Below are mean nearest-neighbour distance and formation energy of 8 crystals of three elements, calculated with r2SCAN using the unnamed plane-wave code.

| crystal | mean nearest-neighbour distance (Å) | formation energy (eV/atom) |
|---|---|---|
| Nb4CN3 (P3m1) | 2.197 | −0.9934 |
| Zr5Nb2N7 (C2/m) | 2.232 | −1.7169 |
| Ti2TaSi2 (P4/mbm) | 2.501 | −0.7971 |
| Ta4VC5 (R-3m) | 2.193 | −0.6905 |
| ScNbO4 (C2/c) | 1.928 | −3.3385 |
| TiTaC2 (I4_1/amd) | 2.190 | −0.9675 |
| MgGeSb2 (I-42d) | 2.696 | −0.1373 |
| Hf4Co7Ge6 (Im-3m) | 2.489 | −0.5118 |

Formation energy ranges from −3.3385 eV/atom for ScNbO4 up to −0.1373 eV/atom for MgGeSb2. On the whole, formation energy follows mean nearest-neighbour distance: where the mean nearest-neighbour distance is larger, the formation energy tends to be higher. Zr5Nb2N7 and Ta4VC5 go against this: Zr5Nb2N7 has the larger mean nearest-neighbour distance of the two (2.232 Å against 2.193 Å), yet its formation energy is lower, −1.7169 eV/atom against −0.6905 eV/atom. The 3 crystals that contain niobium have a mean formation energy of −2.0163 eV/atom, the others one of −0.6208 eV/atom.